# Results on volume per atom, elastic constant C13 and bulk modulus for crystals of three elements

For 14 crystals of three elements, volume per atom, elastic constant C13 and bulk modulus were calculated with Quantum ESPRESSO 7.5 at the PBEsol level, and the results are collected below.

| crystal | volume per atom (Å³) | C13 (GPa) | bulk modulus (GPa) |
|---|---|---|---|
| ScGa5N6 (P-4m2) | 11.83 | 143.53 | 179.64 |
| TaVN (P3m1) | 11.81 | 179.12 | 266.44 |
| VBS4 (I-4) | 19.37 | 23.96 | 23.18 |
| AlGa2N3 (P3m1) | 11.08 | 86.69 | 193.38 |
| Hg2TeS (P-4m2) | 29.94 | 43.62 | 49.27 |
| Ba2HN (R-3m) | 23.22 | 20.14 | 36.82 |
| Na2PtH4 (I4/mmm) | 12.79 | 13.36 | 25.15 |
| Al2TeC (R3m) | 18.95 | 30.85 | 65.31 |
| SiGeO4 (I-4) | 15.39 | 20.80 | 26.60 |
| LiInO2 (I4_1/amd) | 10.83 | 72.39 | 102.56 |
| GaInN2 (P-4m2) | 13.34 | 130.17 | 158.08 |
| AlGaBi2 (I-42d) | 31.91 | 32.62 | 42.44 |
| ScInS2 (R3m) | 21.53 | 29.25 | 52.99 |
| Y3InN4 (R-3m) | 13.83 | 91.43 | 171.95 |

In general, the elastic constant C13 is higher where the bulk modulus is higher, with some exceptions. The trend does not hold for AlGa2N3 and GaInN2. Although AlGa2N3 has the higher bulk modulus (193.38 GPa against 158.08 GPa), its elastic constant C13 is lower: 86.69 GPa against 130.17 GPa. One more exception appears for Ba2HN and VBS4. Even though Ba2HN has the higher bulk modulus, 36.82 GPa versus 23.18 GPa for VBS4, the elastic constant C13 of Ba2HN is lower, with 20.14 GPa versus 23.96 GPa. Among these crystals, TaVN has the highest elastic constant C13 (179.12 GPa) and Na2PtH4 the lowest (13.36 GPa). Averaged over the 6 crystals that contain nitrogen, the elastic constant C13 is 108.51 GPa, compared with 33.36 GPa for all others.